Crystals with the zinc-blende structure that contain selenium: band gaps

Below are band gaps for 6 crystals with the zinc-blende structure that contain selenium. The values come from PBEsol calculations run in FLEUR. All crystals were relaxed with r2SCAN first. No calculation went into the mean atomic mass. It is taken from the formula.

```
crystal  band gap (eV)  mean atomic mass (u)
HgSe              0.00                139.78
ZnSe              1.18                 72.18
CuSe              0.00                 71.26
CdSe              0.43                 95.69
BeSe              2.51                 43.99
MgSe              2.52                 51.64
```

Crystals with a higher mean atomic mass mostly have a smaller band gap. The tendency does not always hold. For CdSe, the mean atomic mass is higher than for CuSe (95.69 u against 71.26 u), and still its band gap is larger (0.43 eV against 0.00 eV). The mean atomic mass of ZnSe (72.18 u) hardly differs from that of CuSe (71.26 u). Their band gap, at 1.18 eV and 0.00 eV, differs a good deal.

Calculated with PBEsol, band gaps are mostly smaller than measured.